## Electron affinity and ionisation energy: results for single layers

Calculations with LDA in SIESTA 5.4.2 gave electron affinity and ionisation energy for 13 single layers, as tabulated below. Before the calculations, each structure was relaxed with rev-vdW-DF2.

| crystal | electron affinity (eV) | ionisation energy (eV) |
|---|---|---|
| GeTe | 4.785 | 4.891 |
| MoTe2 | 4.057 | 5.174 |
| CrSBr | 5.491 | 5.729 |
| MoSe2 | 4.222 | 5.747 |
| MoS2 | 4.359 | 6.108 |
| CdNi2Br6 | 5.560 | 6.226 |
| CrBr3 | 4.952 | 6.293 |
| CrFeBr6 | 6.261 | 6.351 |
| NiCl2 | 5.624 | 6.373 |
| ZrSnS4 | 6.454 | 6.534 |
| CrCl3 | 4.984 | 6.545 |
| NiPO3 | 6.932 | 7.389 |
| WO2F2 | 6.601 | 8.820 |

At the top of the ionisation energy range is WO2F2 with 8.820 eV. At the bottom is GeTe with 4.891 eV. In most pairs of crystals, the one with the higher ionisation energy also has the larger electron affinity.

CrCl3 and CrFeBr6 do not fit this pattern. Ionisation energy is higher for CrCl3 (6.545 eV against 6.351 eV), while its electron affinity is smaller (4.984 eV against 6.261 eV). The same deviation appears for MoSe2 and GeTe. With 5.747 eV against 4.891 eV, the ionisation energy of MoSe2 is higher. Its electron affinity, 4.222 eV, is nevertheless smaller than that of GeTe, 4.785 eV. For MoS2 and CdNi2Br6, ionisation energy is nearly equal at 6.108 eV and 6.226 eV, while electron affinity differs clearly, 4.359 eV against 5.560 eV.